### Computed Fermi velocities for a set of crystals that contain tantalum

The table below lists the Fermi velocities of 14 crystals that contain tantalum, calculated with rSCAN in GPAW. Before these calculations, all structures had been relaxed with r2SCAN. The mean atomic mass is derived from the formula alone and is included for reference.

| crystal | structure | mean Fermi velocity (×10⁵ m/s) | mean atomic mass (u) |
|---|---|---|---|
| TaCu | R-3m | 5.57 | 122.2 |
| TaRu3 | Cu3Au type | 5.08 | 121.0 |
| HfTaGe2 | P4/mmm | 5.32 | 126.2 |
| TaW2Mo | Pmmm | 7.68 | 161.1 |
| TaB2 | P6/mmm | 9.02 | 67.5 |
| HfTaB2 | P4/mmm | 8.21 | 95.3 |
| TaSi2 | I4/mmm | 8.13 | 79.0 |
| TaW | Fd-3m | 6.67 | 182.4 |
| TaVW2 | Pmmm | 4.98 | 149.9 |
| TaVRu2 | P4/mmm | 3.67 | 108.5 |
| TiTaW2 | Pmmm | 4.58 | 149.1 |
| TaAlRhRu | P4mm | 4.52 | 103.0 |
| TaIr3 | Cu3Au type | 6.55 | 189.4 |
| TaNbW2 | Pmmm | 6.26 | 160.4 |

TaB2 tops the table for Fermi velocity with 9.02 ×10⁵ m/s, while TaVRu2 comes last with 3.67 ×10⁵ m/s. Within this set, knowing the mean atomic mass of a crystal says little about its Fermi velocity. The mean Fermi velocity is 4.42 ×10⁵ m/s among the 3 crystals that contain ruthenium and 6.63 ×10⁵ m/s among the rest.